Tungsten vacancies: defect formation energy and density of states near the Fermi level

Below are PBE results for 9 tungsten vacancies. The calculations were run in SIESTA 5.4.2 and give the defect formation energy and density of states near the Fermi level of each crystal.

```
crystal	crystal structure	defect	defect formation energy (eV)	DOS within 0.4 eV of the Fermi level (states/eV per atom)
WC	WC type	W vacancy, +0.5% biaxial strain in the (0001) plane, cell of 35 atoms	6.402	0.26
HfWN2	P-6	W vacancy (6-fold site), cell of 35 atoms	2.680	0.25
AlWCN	P3m1	W vacancy, cell of 35 atoms	2.378	0.33
W3Si4Ge2	Fmm2	W vacancy (next to 4 Ge and 6 Si), cell of 26 atoms	2.296	0.19
WSiGe	I4mm	W vacancy, −1% biaxial strain in the (001) plane, cell of 26 atoms	2.005	0.21
WMoAsP3	Cm	W vacancy, cell of 35 atoms	1.796	0.34
WMoN2	P6_3/mmc	W vacancy, cell of 31 atoms	0.300	0.36
W3MoN4	Cm	W vacancy (site 3 of 3), cell of 23 atoms	-2.185	0.41
W6MoN7	Cm	W vacancy (site 3 of 6), cell of 41 atoms	-2.995	0.44
```

- Of all crystals listed, the W vacancy in W6MoN7 has the highest density of states near the Fermi level (0.44 states/eV per atom). The W vacancy in W3Si4Ge2 has the lowest density of states near the Fermi level (0.19 states/eV per atom).
- There is an inverse tendency between density of states near the Fermi level and defect formation energy. Crystals with a higher density of states near the Fermi level mostly show a lower defect formation energy.
- The trend does not hold for the W vacancy in WC and the W vacancy in W3Si4Ge2. The W vacancy in WC has a higher density of states near the Fermi level than the W vacancy in W3Si4Ge2 (0.26 states/eV per atom and 0.19 states/eV per atom). Its defect formation energy of 6.402 eV is still higher than the 2.296 eV of the W vacancy in W3Si4Ge2.
- The W vacancy in AlWCN and the W vacancy in WSiGe likewise depart from the tendency. Of the two, the W vacancy in AlWCN has the higher density of states near the Fermi level (0.33 states/eV per atom against 0.21 states/eV per atom). Its defect formation energy (2.378 eV) is still higher than that of the W vacancy in WSiGe (2.005 eV).
- Splitting the table helps here. The 4 crystals that contain molybdenum average 0.39 states/eV per atom in density of states near the Fermi level, and the rest average 0.25 states/eV per atom.

Defect energies are given for neutral defects. The reference for exchanged atoms is the pure elements.